**Calculated electron affinity, ionisation energy and minimum direct gap of sheets that contain selenium**

All electron affinity, ionisation energy and minimum direct gap values in the following table come from PBE calculations in Quantum ESPRESSO. The table covers 6 sheets that contain selenium. For the structures themselves I relied on a prior relaxation with PBEsol.

| crystal | electron affinity (eV) | ionisation energy (eV) | minimum direct gap (eV) |
|---|---|---|---|
| HgSbSe2S | 4.984 | 5.8 | 0.809 |
| Ge2SeS | 3.259 | 4.3 | 1.106 |
| PtSeS | 4.423 | 5.9 | 1.653 |
| WSe2 | 3.412 | 5.1 | 1.702 |
| HgPSe2S | 4.318 | 5.8 | 1.487 |
| Hf3SeS5 | 5.058 | 6.1 | 1.732 |

A larger electron affinity tends to come with a higher ionisation energy here, although the pattern is not strict. There are exceptions, such as HgSbSe2S and PtSeS: HgSbSe2S has the larger electron affinity (4.984 eV against 4.423 eV), yet its ionisation energy is lower (5.8 eV against 5.9 eV). The highest ionisation energy in the table belongs to Hf3SeS5 (6.1 eV), the lowest to Ge2SeS (4.3 eV).